13 point defects in crystals that contain nitrogen listed. Their maximum shift of a host atom, defect formation energy and outward shift of the neighbours were calculated with PBEsol, run in Quantum ESPRESSO.

```
crystal     crystal structure                                              defect  max. shift of a host atom (Å)  defect formation energy (eV)  mean outward shift of neighbours (Å)
B2PN                     P3m1           B vacancy (4-fold site), cell of 35 atoms                           0.18                         0.557                                  0.13
Ti5CN4                   C2/m          Ti vacancy (next to 6 N), cell of 29 atoms                           0.11                         3.999                                  0.08
Zr2HfTiN4                 R3m          Zr vacancy (site 2 of 2), cell of 31 atoms                           0.09                         3.116                                  0.07
La3InN                  Pm-3m                        In vacancy, cell of 39 atoms                           0.07                         3.303                                  0.07
Sc2AlGa2N5               R-3m                 Sc-on-Al antisite, cell of 40 atoms                           0.07                        -1.136                                  0.07
ZrTiNbN3                 Imm2                 Zr-on-Ti antisite, cell of 30 atoms                           0.06                        -0.018                                  0.06
Y3ScIn2N6                Pmmm  N vacancy (next to 4 In and 2 Y), cell of 23 atoms                           0.12                         1.338                                  0.03
YIn2N3                  P-3m1  N vacancy (next to 3 In and 3 Y), cell of 23 atoms                           0.07                         2.834                                  0.01
HfNbCN                    R3m                   C-on-N antisite, cell of 28 atoms                           0.04                         1.548                                 -0.02
SiGe5N8                  R-3m          N vacancy (next to 4 Ge), cell of 27 atoms                           0.15                         2.787                                 -0.03
AlGaIn6N8                P3m1           N vacancy (site 3 of 4), cell of 31 atoms                           0.15                         1.782                                 -0.04
ScTiN2                   R-3m                 Ti-on-Sc antisite, cell of 28 atoms                           0.04                         0.463                                 -0.04
YScAl2N4                 P2/m                 Al-on-Sc antisite, cell of 32 atoms                           0.08                         1.973                                 -0.07
```

Close in defect formation energy, not in maximum shift of a host atom. The N vacancy in YIn2N3: 2.834 eV and 0.07 Å. The N vacancy in SiGe5N8: 2.787 eV and 0.15 Å. Checked defect formation energy against maximum shift of a host atom. No clear relation in this set. The defects are neutral. Their energies are for atoms exchanged with the pure elements.